### Calculated values: product of resistivity and mean free path and volume per atom of crystals of two elements

Listed here are 16 crystals of two elements together with their product of resistivity and mean free path and volume per atom. All values were obtained from r2SCAN calculations carried out in the unnamed code.

```
crystal   structure  resistivity × mean free path (×10⁻¹⁶ Ω m²)  volume per atom (Å³)
TaV          P4/nmm                                        4.67                15.749
TaRu3    Cu3Au type                                        4.97                14.510
RuW3     Cu3Au type                                        5.18                15.438
NbRu           Cmmm                                        6.76                15.769
TiAl2         P-3m1                                        7.99                16.431
AgPt           R-3m                                        8.76                16.018
Nb3Au          Cmmm                                        9.30                17.712
Al2Cu        P2_1/m                                        9.36                14.185
TiCu3         Fm-3m                                       10.15                12.601
LiPd      CsCl type                                       10.50                12.960
NiCu2          Cmcm                                       10.64                11.056
LuIn3    Cu3Au type                                       10.87                23.730
Na2Li        I4/mcm                                       14.09                32.900
HfS       NiAs type                                       20.95                16.954
V2C       CdI2 type                                       22.12                10.755
KSn            Cmcm                                       39.80                40.992
```

- The product of resistivity and mean free path and the volume per atom of these crystals show no evident connection.
- The 3 crystals that contain ruthenium have a mean product of resistivity and mean free path of 5.64 ×10⁻¹⁶ Ω m², compared with 13.78 ×10⁻¹⁶ Ω m² for the rest.
- Values of the product of resistivity and mean free path extend from 39.80 ×10⁻¹⁶ Ω m² in the case of KSn to 4.67 ×10⁻¹⁶ Ω m² in the case of TaV.